The table below listed the lattice parameter a and longitudinal speed of sound of 10 crystals of space group P-6m2 that contain germanium, all calculated with PET-MAD-S 1.6 in UPET.

| crystal | a (Å) | longitudinal speed of sound (km/s) |
|---|---|---|
| Ti4InGeC2 | 3.1129 | 6.57 |
| SiGe | 3.9067 | 6.04 |
| W2SiGe | 3.1926 | 5.68 |
| RuMoGe | 4.2441 | 5.49 |
| VRuGe | 4.1814 | 5.38 |
| NbRuGe | 4.2888 | 5.34 |
| BaAlGe | 4.3540 | 4.62 |
| TaRuGe | 4.2600 | 4.52 |
| BaScGeH | 4.7046 | 4.42 |
| HfPt4Ge | 4.4935 | 3.54 |

When the crystals were compared by lattice parameter a and by longitudinal speed of sound, a larger lattice parameter a was mostly matched by a lower longitudinal speed of sound. This did not hold for SiGe and W2SiGe. Although the lattice parameter a was larger for SiGe (3.9067 Å) than for W2SiGe (3.1926 Å), the longitudinal speed of sound of SiGe (6.04 km/s) was higher than that of W2SiGe (5.68 km/s).